I used Quantum ESPRESSO 7.5 with PBE to calculate the formation energy and mean nearest-neighbour distance for 18 crystals that contain aluminium. The table gives the values I obtained.

| crystal | structure | formation energy (eV/atom) | mean nearest-neighbour distance (Å) |
|---|---|---|---|
| TaAl2Ni | I4/mmm | -0.1041 | 2.746 |
| Al3CuAg | R3m | -0.0235 | 2.698 |
| TiAl2Rh | R-3m | -0.4257 | 2.653 |
| Al2SbP | R-3m | -0.1424 | 2.636 |
| AlCu3Ag | R3m | 0.0078 | 2.603 |
| AlBiAsP | P3m1 | -0.1213 | 2.537 |
| Al3CuAg | P3m1 | -0.0508 | 2.528 |
| Al2GaAs2P | Imm2 | -0.4748 | 2.418 |
| AlCl3 | P321 | -1.3085 | 2.359 |
| Al2InN3 | P-3m1 | -0.5670 | 2.114 |
| YAl3N4 | C2/m | -1.1397 | 2.036 |
| LaYAl2O6 | I-42m | -3.2540 | 2.015 |
| LaAlO3 | P6_3/mmc | -3.0574 | 1.983 |
| ScAl2BiO6 | R3 | -2.5884 | 1.973 |
| Al3GaIn2N6 | P31m | -0.6625 | 1.953 |
| Al2GaInN4 | Pm | -0.7335 | 1.937 |
| Al3GaO6 | R-3 | -2.6707 | 1.883 |
| Al2SiO5 | C2/c | -2.8172 | 1.798 |

Of all the crystals in the table, TaAl2Ni has the largest mean nearest-neighbour distance (2.746 Å) and Al2SiO5 the smallest (1.798 Å). When I compared the mean nearest-neighbour distance with the formation energy, a larger mean nearest-neighbour distance was most of the time linked to a higher formation energy.

I noticed at least one case that does not fit. With 2.653 Å, the mean nearest-neighbour distance of TiAl2Rh is larger than the 2.528 Å of Al3CuAg (P3m1), but the formation energy of TiAl2Rh is lower, at -0.4257 eV/atom against -0.0508 eV/atom. LaAlO3 and Al3GaIn2N6 have nearly the same mean nearest-neighbour distance (1.983 Å and 1.953 Å), but their formation energies are clearly different, at -3.0574 eV/atom and -0.6625 eV/atom.

I should point out that these calculations cannot tell whether every one of these crystals can be made. Some of them exist only on paper.